For each of 15 crystals of three elements, the table gives elastic constant C12 and mean nearest-neighbour distance. These are PET-OMat-S results obtained with UPET.

```
crystal             C12 (GPa)  mean nearest-neighbour distance (Å)
LaGa2N3 (P-3m1)        106.82                                2.274
Co4RuSi10 (I4/mmm)     102.05                                2.331
MgMnF6 (Fm-3m)          23.77                                1.855
Si4Ge5Pb (R3m)          28.57                                2.455
MnCoNi2 (P3m1)         114.14                                2.457
Mn3Ru3Sn2 (P4mm)        58.61                                2.671
LaYGe4 (P6/mmm)         88.52                                2.802
Ag3SbTe4 (Pm-3m)        31.15                                2.991
GaCu2Ir (Heusler)      188.30                                2.584
Zn2CdNi (P4/mmm)        70.26                                2.615
Si3SnC4 (P-43m)        107.87                                1.951
GaInN2 (P4/mmm)         50.53                                2.259
TiFe2Mo (P4/mmm)        99.65                                2.534
Li2VTe2 (P-4m2)         18.91                                2.767
ThAl8Pd4 (I4/mmm)       76.42                                2.681
```

Elastic constant C12 ranges from 18.91 GPa for Li2VTe2 to 188.30 GPa for GaCu2Ir. Sorting by mean nearest-neighbour distance gives no clear pattern in elastic constant C12.

Si4Ge5Pb and MnCoNi2 have nearly the same mean nearest-neighbour distance (2.455 Å and 2.457 Å) but clearly different elastic constants C12 (28.57 GPa and 114.14 GPa). The mean elastic constant C12 is 115.22 GPa among the 3 crystals that contain gallium and 68.33 GPa among the others.